Table of band gap and electron affinity for films with (010) faces

All entries in the table come from LDA calculations in SIESTA 5.4.2 and give the band gap and electron affinity of 8 films with (010) faces. The geometries come from a prior relaxation with HSE06.

| crystal | crystal structure | film | band gap (eV) | electron affinity (eV) |
|---|---|---|---|---|
| CaAl2O4(010) | P2_1/m | 3.8 Å | 4.0 | 1.684 |
| SrN6(010) | Fddd | 14.4 Å | 3.4 | 2.550 |
| SrCa4O5(010) | C2/m | 3.4 Å | 3.0 | 0.635 |
| Mg2CdSe3(010) | Cc | 6.3 Å | 2.2 | 3.891 |
| Li3AlGa2O6(010) | Cm | 13.8 Å | 1.6 | 4.557 |
| SnPb4TeSe4(010) | R3m | 4.3 Å | 1.3 | 3.483 |
| Ga2O3(010) | Pbcn | 5.0 Å | 1.3 | 5.509 |
| Al2BAs3(010) | Imm2 | 17.1 Å | 0.6 | 4.204 |

Values of electron affinity range from 0.635 eV for SrCa4O5(010) to 5.509 eV for Ga2O3(010). Across the table, a larger band gap generally occurs with a smaller electron affinity. Li3AlGa2O6(010) runs against this trend: its band gap is larger than that of SnPb4TeSe4(010) (1.6 eV against 1.3 eV), yet its electron affinity is larger (4.557 eV against 3.483 eV).